Below are 9 crystals of space group Cmcm. Their density and volume per atom come from PBE calculations run in the unnamed code. The mean atomic mass is read off the formula, so it does not depend on the calculations. Compared with measurement, PBE usually overestimates volumes slightly and so underestimates densities slightly.

```
crystal,mean atomic mass (u),density (g/cm³),volume per atom (Å³)
Ba,137.3,3.5,64.9
CsIn,123.9,3.7,55.1
Nb2WSe5,95.6,6.1,25.9
ZrSi2,49.1,4.9,16.8
HfSi2,78.2,7.9,16.4
Ru,101.1,11.2,15.0
TiSi2,34.7,4.0,14.3
Cu,63.5,8.4,12.6
MgNb2O4,39.2,6.1,10.6
```

In most cases a crystal whose volume per atom is larger than another's also has a mean atomic mass that is higher. Compare ZrSi2 and Ru: the volume per atom is 16.8 Å³ for ZrSi2 and 15.0 Å³ for Ru, while the mean atomic mass is 49.1 u and 101.1 u. So here the larger volume per atom goes with the lower mean atomic mass. Of the crystals in the table, Ba has the largest volume per atom, 64.9 Å³, and MgNb2O4 the smallest, 10.6 Å³. Down the group, the volume per atom goes up at some steps and down at others: TiSi2 14.3 Å³, ZrSi2 16.8 Å³, HfSi2 16.4 Å³.